Lattice parameter a, formation energy and band gap in crystals of space group R-3 that contain tellurium

Calculations with rev-vdW-DF2 in VASP provide the lattice parameter a, formation energy and band gap of the 10 crystals of space group R-3 that contain tellurium compiled below. The mean atomic mass is not a result of the calculations but follows directly from the chemical formula.

| crystal | a (Å) | formation energy (eV/atom) | mean atomic mass (u) | band gap (eV) |
|---|---|---|---|---|
| MnPTe3 | 6.888 | 0.010 | 93.74 | 0.0 |
| MoSn2Te6 | 7.362 | -0.115 | 122.11 | 0.0 |
| ZnPTe3 | 6.863 | -0.024 | 95.83 | 0.5 |
| GeSbTe3 | 7.316 | -0.082 | 115.44 | 0.0 |
| CrSiTe3 | 6.813 | -0.125 | 92.58 | 0.4 |
| FePTe3 | 6.826 | -0.035 | 93.92 | 0.0 |
| GePTe3 | 6.965 | 0.092 | 97.28 | 0.0 |
| SiSbTe3 | 7.235 | -0.100 | 106.53 | 0.3 |
| CdPTe3 | 7.090 | -0.055 | 105.24 | 0.4 |
| NiPTe3 | 6.905 | -0.014 | 94.49 | 0.0 |

- In most cases, the lattice parameter a is larger where the mean atomic mass is higher.
- ZnPTe3 and MnPTe3 depart from this tendency. ZnPTe3 has the higher mean atomic mass (95.83 u against 93.74 u), yet its lattice parameter a (6.863 Å) is smaller than that of MnPTe3 (6.888 Å).
- The lattice parameter a of MoSn2Te6, 7.362 Å, is the largest lattice parameter a in the set. At the other end lies CrSiTe3, with 6.813 Å.